**Calculated substitution energy and distance to the site's neighbours of bromine-doped crystals**

For 15 bromine-doped crystals, the substitution energy and distance to the site's neighbours below were computed with PET-MAD-S 1.6 using UPET 0.3.1.

| crystal | crystal structure | defect | substitution energy (eV) | mean distance to neighbours (Å) |
|---|---|---|---|---|
| Mo6SnS8 | R-3 | Br-doped, cell of 30 atoms | 0.222 | 2.583 |
| Zr3HfSe8 | – | Br-doped, sheet, cell of 36 atoms | −0.206 | 2.924 |
| Li2Mg3As2S | P4/mmm | Br-doped, cell of 32 atoms | 0.728 | 2.813 |
| ZnSnP2 | I-42d | Br-doped, cell of 32 atoms | 0.844 | 2.811 |
| TiSn3Se2S6 | Cm | Br-doped, cell of 24 atoms | −0.924 | 2.843 |
| GeSb2Te3Se | – | Br-doped, sheet, cell of 28 atoms | −0.677 | 2.931 |
| HfSiTe | – | Br-doped, sheet, cell of 24 atoms | −0.599 | 2.877 |
| PdTe | NiAs type | Br-doped, cell of 32 atoms | 0.072 | 2.930 |
| HgS | zinc blende | Br-doped, cell of 32 atoms | −0.701 | 2.987 |
| CuCSN | R3m | Br-doped, cell of 32 atoms | 1.765 | 1.786 |
| In2TeSe | – | Br-doped, sheet, cell of 36 atoms | −0.357 | 2.826 |
| Cd3SeS2 | P3m1 | Br-doped, cell of 36 atoms | 0.003 | 2.904 |
| CuCl | zinc blende | Br-doped, cell of 32 atoms | 0.281 | 2.451 |
| Cu3SbSe4 | I-42m | Br-doped, cell of 32 atoms | −0.332 | 2.688 |
| MoTeS | – | Br-doped, sheet, cell of 36 atoms | 0.743 | 2.694 |

Of all entries, Br-doped HgS has the largest distance to the site's neighbours, at 2.987 Å, while Br-doped CuCSN has the smallest, at 1.786 Å. Broadly, substitution energy and distance to the site's neighbours run opposite, so a higher substitution energy usually means a smaller distance to the site's neighbours.

Compare Br-doped PdTe and Br-doped TiSn3Se2S6: the substitution energy is 0.072 eV against −0.924 eV, so higher for Br-doped PdTe, but the distance to the site's neighbours of Br-doped PdTe, 2.930 Å, is larger than the 2.843 Å of Br-doped TiSn3Se2S6. The 3 crystals that contain copper have a mean distance to the site's neighbours of 2.308 Å, the others one of 2.844 Å.